# Results for crystals that contain aluminium: longitudinal speed of sound, estimated Vickers hardness and effective hole mass

The table below lists the longitudinal speed of sound, estimated Vickers hardness and effective hole mass of 7 crystals that contain aluminium, calculated with PBEsol in the unnamed code.

| crystal | longitudinal speed of sound (km/s) | estimated Vickers hardness (GPa) | hole mass (mₑ) |
|---|---|---|---|
| Al2In3As5 (Imm2) | 4.6 | 4.7 | 0.082 |
| Al2SbAs (Pmm2) | 5.1 | 5.0 | 0.198 |
| Al3GaIn2P6 (Cm) | 6.1 | 6.2 | 0.257 |
| Al3As2P (Imm2) | 6.3 | 6.3 | 0.271 |
| Al3BAs2P2 (Fmm2) | 7.0 | 8.1 | 0.283 |
| AlGaSbP (Pm) | 5.2 | 5.7 | 0.292 |
| AlGa3In2N6 (P1) | 6.9 | 13.2 | 0.401 |

The longitudinal speed of sound and the estimated Vickers hardness tend to rise together: where the longitudinal speed of sound is higher, the estimated Vickers hardness is mostly higher too. The comparison of Al3BAs2P2 with AlGa3In2N6 departs from the trend: the longitudinal speed of sound is 7.0 km/s for Al3BAs2P2 and 6.9 km/s for AlGa3In2N6, but the estimated Vickers hardness is 8.1 GPa and 13.2 GPa, so Al3BAs2P2 has the lower value. Of all entries, AlGa3In2N6 shows the highest estimated Vickers hardness and Al2In3As5 the lowest, with values of 13.2 GPa and 4.7 GPa.